Poisson's ratio, band gap, density and mean nearest-neighbour distance for a set of crystals that contain arsenic

Please find below the Poisson's ratio, band gap, density and mean nearest-neighbour distance of 8 crystals that contain arsenic, which I calculated with PBE+D3 in CP2K.

| crystal | structure | Poisson's ratio | band gap (eV) | density (g/cm³) | mean nearest-neighbour distance (Å) |
|---|---|---|---|---|---|
| AlBAs2 | P-4m2 | 0.2123 | 0.68 | 4.26 | 2.228 |
| Al4SbAs3 | Amm2 | 0.2529 | 0.84 | 3.80 | 2.500 |
| Al3SbAsP | P3m1 | 0.2556 | 0.61 | 3.51 | 2.461 |
| AlIn3SbAs3 | P3m1 | 0.2944 | 0.00 | 5.09 | 2.647 |
| AlInBiAs | Pmm2 | 0.2906 | 0.00 | 5.76 | 2.635 |
| Al3GaSb2As2 | Pm | 0.2504 | 0.38 | 4.28 | 2.532 |
| Ag2PbAsI | P3m1 | 0.4080 | 0.46 | 7.43 | 2.764 |
| Ca4SbAs | I4mm | 0.1872 | 0.00 | 3.39 | 3.067 |

The Poisson's ratio ranges from 0.1872 for Ca4SbAs to 0.4080 for Ag2PbAsI. The Poisson's ratio and the density tend to rise together: crystals with a higher Poisson's ratio mostly show a higher density. For Al3SbAsP and AlBAs2 the tendency is reversed. The Poisson's ratio is 0.2556 for Al3SbAsP and 0.2123 for AlBAs2, while the density is 3.51 g/cm³ and 4.26 g/cm³, so that the density of Al3SbAsP is lower despite its higher Poisson's ratio.